**Table of mean nearest-neighbour distance and surface energy for films that contain silicon**

This table covers 18 films that contain silicon. For each of them it gives the mean nearest-neighbour distance and surface energy. The values come from SevenNet-l3i5 calculations run in SevenNet.

| crystal | crystal structure | film | mean nearest-neighbour distance (Å) | surface energy (J/m²) |
|---|---|---|---|---|
| HfNi2Si2(100) | I4/mmm | 5.6 Å | 2.36 | 1.76 |
| FeSi(001) | P2_13 | 11.1 Å | 2.31 | 1.80 |
| Ni2SiGe(010) | P2_1/m | 5.1 Å | 2.26 | 1.31 |
| LaSi(001) | Pnma | 11.9 Å | 2.76 | 0.79 |
| LaNbSi2O8(100) | I-4m2 | 3.5 Å | 1.74 | 0.66 |
| NiPdSi2(010) | Pmn2_1 | 10.9 Å | 2.35 | 1.27 |
| CoSi(001) | P2_13 | 8.8 Å | 2.30 | 1.56 |
| CrSi2(110) | I4/mmm | 6.5 Å | 2.44 | 1.71 |
| NiRu2Si6(100) | Immm | 3.9 Å | 2.37 | 1.50 |
| Co2NiSi6(100) | Immm | 5.6 Å | 2.31 | 1.53 |
| ThPt2Si2(100) | P4/nmm | 8.5 Å | 2.56 | 1.21 |
| CoSi2(110) | fluorite | 7.5 Å | 2.32 | 1.60 |
| PtSi(010) | Pnma | 3.6 Å | 2.43 | 1.13 |
| W2MoSi6(100) | C2/m | 17.6 Å | 2.54 | 2.39 |
| ZrSiN2F2(010) | Fdd2 | 9.8 Å | 1.75 | 0.85 |
| TaSi2(0001) | P6_422 | 8.7 Å | 2.60 | 1.69 |
| HfSi(100) | Pnma | 10.3 Å | 2.58 | 2.24 |
| TaSiC2(11-20) | R3m | 6.4 Å | 1.90 | 1.82 |

Sorted by surface energy, the table starts with LaNbSi2O8(100) at 0.66 J/m². It ends with W2MoSi6(100) at 2.39 J/m². The surface energies and the mean nearest-neighbour distances of these crystals appear unrelated.